For 10 crystals of space group R-3m, we calculated the density and volume per atom with PBEsol as implemented in VASP 6.6.1. The mean atomic mass follows from the formula alone and does not come from the calculations.

```
crystal    mean atomic mass (u)  density (g/cm³)  volume per atom (Å³)
Tl                          204             11.9                  28.5
CoPd                         83             10.8                  12.8
CuPd                         85             10.7                  13.1
Nb                           93              8.6                  18.0
Ge2Sb2Te5                   114              6.4                  29.5
ScTlH6                       32              6.2                   8.5
MoSi2                        51              5.5                  15.3
SrCa                         64              2.3                  46.3
ScAlH6                       10              2.2                   7.2
Be                            9              1.9                   7.8
```

- In most cases, the crystals with the higher mean atomic mass also have the larger volume per atom.
- A departure from this pattern appears for Nb and SrCa. The mean atomic mass is higher for Nb (93 u) than for SrCa (64 u), yet the volume per atom is smaller for Nb (18.0 Å³) than for SrCa (46.3 Å³).
- Another counterexample is CoPd. Although its mean atomic mass (83 u) is higher than that of MoSi2 (51 u), its volume per atom (12.8 Å³) is smaller than that of MoSi2 (15.3 Å³).
- The volume per atom is largest for SrCa and smallest for ScAlH6.